# Computed mean nearest-neighbour distance, band gap and density for crystals of 5 elements

For 11 crystals of 5 elements I calculated mean nearest-neighbour distance, band gap and density with r2SCAN. The runs were done in the unnamed plane-wave code, and the results are in the table. Mean atomic mass is fixed by composition and is listed for reference, not as a result.

\begin{tabular}{lrrrr}
\hline
crystal & mean nearest-neighbour distance (Å) & mean atomic mass (u) & band gap (eV) & density (g/cm³) \\
\hline
TiZnCu2Se2S2 (Fmm2) & 2.320 & 58 & 0.582 & 4.73 \\
CsLiTaNbO6 (R3m) & 1.999 & 51 & 3.253 & 6.22 \\
MgZnAlCuTe4 (I-4) & 2.638 & 86 & 1.855 & 4.90 \\
Al4Ga2Sb3AsP2 (P1) & 2.452 & 62 & 1.242 & 4.16 \\
Zn2AlAgSO3 (Cm) & 1.952 & 43 & 0.990 & 5.19 \\
Mg2Cd2SiSnO8 (Imm2) & 1.901 & 39 & 2.017 & 5.57 \\
BaSrTiNbO6 (P4/nmm) & 2.156 & 46 & 0.000 & 5.92 \\
LaAgPbTeO6 (F-43m) & 2.150 & 68 & 0.871 & 7.87 \\
SrHfTiPbO6 (I-4) & 2.112 & 62 & 2.953 & 7.94 \\
CdCu2SnSeS3 (Cm) & 2.368 & 67 & 0.230 & 5.04 \\
YNbSiGeS8 (I-4m2) & 2.252 & 45 & 0.845 & 3.39 \\
\hline
\end{tabular}

Crystals with a larger mean nearest-neighbour distance tend to have a higher mean atomic mass as well, though not without exceptions. TiZnCu2Se2S2 and LaAgPbTeO6 do not fit the tendency. The mean nearest-neighbour distance of TiZnCu2Se2S2 is larger (2.320 Å against 2.150 Å), while its mean atomic mass is lower (58 u against 68 u). Another case of this kind concerns YNbSiGeS8 and SrHfTiPbO6. Of the two, YNbSiGeS8 has the larger mean nearest-neighbour distance, 2.252 Å as opposed to 2.112 Å, whereas its mean atomic mass is lower: 45 u against 62 u for SrHfTiPbO6.

These results don't establish that all the crystals can be made. A few exist only on paper.